Calculations with VASP 6.6.1 at the r2SCAN level yielded the maximum atomic spin moment, distance to the site's neighbours and change in volume per atom reported below for 7 point defects in crystals that contain silver.

| crystal | crystal structure | defect | max. spin moment of an atom (μB) | mean distance to neighbours (Å) | change in volume (%) |
|---|---|---|---|---|---|
| AlAgSiO4 | I-4 | B-doped, cell of 35 atoms | 0.1 | 1.478 | −3.7 |
| Nb4Ag2O11 | R3c | N-doped, cell of 34 atoms | 0.3 | 2.072 | 0.8 |
| Ag3AsS3 | R3c | 25% Si | 0.2 | 2.150 | 0.1 |
| ZnAg2SiO4 | Pc | As-doped, cell of 32 atoms | 0.2 | 2.351 | 3.2 |
| Cs2InAgBr6 | Fm-3m | 8.33% Se | 0.5 | 2.664 | 0.1 |
| Cs2AgBiBr6 | Fm-3m | Te-doped, cell of 30 atoms | 0.4 | 2.872 | 1.5 |
| Ag | fcc | Gd-doped, cell of 27 atoms | 6.8 | 2.979 | 2.5 |

The maximum atomic spin moment and the distance to the site's neighbours tend to increase together, so that crystals whose maximum atomic spin moment is larger mostly show a larger distance to the site's neighbours. This trend does not hold for every pair, however. Of N-doped Nb4Ag2O11 and As-doped ZnAg2SiO4, N-doped Nb4Ag2O11 has the larger maximum atomic spin moment (0.3 μB against 0.2 μB), yet its distance to the site's neighbours (2.072 Å) is smaller than that of As-doped ZnAg2SiO4 (2.351 Å). Averaged over the 3 crystals that contain oxygen, the distance to the site's neighbours is 1.967 Å, compared with 2.666 Å for the others.